Summary of Young's modulus and volume per atom for crystals of four elements

For 18 crystals of four elements, the Young's modulus and volume per atom were calculated with PET-MAD-S 1.6+D3(BJ), using UPET, and are summarised in the table.

<table>
<tr><th>crystal</th><th>Young's modulus (GPa)</th><th>volume per atom (Å³)</th></tr>
<tr><td>Mg2Cd3HgTe6 (C2)</td><td>31.1</td><td>34.1</td></tr>
<tr><td>KLaBr3Cl (R3m)</td><td>26.0</td><td>33.4</td></tr>
<tr><td>AlAgHg2Te4 (I-42m)</td><td>35.1</td><td>32.5</td></tr>
<tr><td>In4TeSe2S (Cm)</td><td>38.0</td><td>30.1</td></tr>
<tr><td>ZnCd3Te2S2 (Cmm2)</td><td>46.8</td><td>27.8</td></tr>
<tr><td>CdHgSeS (P3m1)</td><td>40.0</td><td>27.0</td></tr>
<tr><td>Cd3Hg2Se2S3 (R3m)</td><td>36.3</td><td>26.6</td></tr>
<tr><td>Ga4Te2SeS (P3m1)</td><td>47.3</td><td>26.5</td></tr>
<tr><td>AlGaIn2As4 (Pmm2)</td><td>81.5</td><td>25.1</td></tr>
<tr><td>Al6Sb2As3P (Pmm2)</td><td>93.6</td><td>24.2</td></tr>
<tr><td>Hf4PtSe2S8 (Cm)</td><td>53.3</td><td>22.4</td></tr>
<tr><td>WMoTeSe3 (Pmc2_1)</td><td>78.1</td><td>21.9</td></tr>
<tr><td>Li2ScBiS4 (C2/m)</td><td>82.2</td><td>19.2</td></tr>
<tr><td>ZrHfSi2S2 (Imma)</td><td>219.1</td><td>16.6</td></tr>
<tr><td>Al2B3As4P (Cm)</td><td>179.2</td><td>16.3</td></tr>
<tr><td>YAlGa2N4 (Pm)</td><td>170.7</td><td>12.5</td></tr>
<tr><td>YScAl4N6 (Pm)</td><td>282.3</td><td>10.0</td></tr>
<tr><td>AlGaB2N4 (Amm2)</td><td>452.0</td><td>8.1</td></tr>
</table>

A larger volume per atom mostly goes with a lower Young's modulus. An exception is seen for ZnCd3Te2S2 and Cd3Hg2Se2S3: ZnCd3Te2S2 has the larger volume per atom of the two (27.8 Å³ against 26.6 Å³), yet its Young's modulus is higher (46.8 GPa against 36.3 GPa). Values of the Young's modulus range from 26.0 GPa for KLaBr3Cl to 452.0 GPa for AlGaB2N4.